### Crystals that contain aluminium: calculated band gaps

For 10 crystals that contain aluminium, the table gives the band gaps as we calculate them with PBEsol+D3, using GPAW. These calculations start from structures that we relax beforehand with PBE+D3(BJ). We take the mean atomic mass from the formula, not from the calculations.

\begin{tabular}{lrrr}
\hline
crystal & structure & band gap (eV) & mean atomic mass (u) \\
\hline
AlHO2 & Pnnm & 6.0 & 15.0 \\
AlHO2 & Pmn2\_1 & 5.8 & 15.0 \\
AlBN2 & P-3m1 & 2.1 & 16.5 \\
AlB3P2N2 & Cm & 1.5 & 18.7 \\
AlPN2 & P-6m2 & 0.0 & 21.5 \\
Al4PN3 & P-6m2 & 0.9 & 22.6 \\
Al4As2PN & Pmm2 & 0.0 & 37.8 \\
Al2SeS & P3m1 & 1.2 & 41.2 \\
Al4Se3S & P3m1 & 1.1 & 47.1 \\
Al4Te2SeS & P3m1 & 0.8 & 59.3 \\
\hline
\end{tabular}

The mean band gap comes to 0.6 eV for the 4 crystals that contain phosphorus and to 2.8 eV for the others. In most cases, a higher mean atomic mass goes with a smaller band gap. The tendency does not hold for Al4Se3S and AlPN2. Although Al4Se3S has the higher mean atomic mass of the two, 47.1 u against 21.5 u, its band gap of 1.1 eV is larger than the 0.0 eV of AlPN2.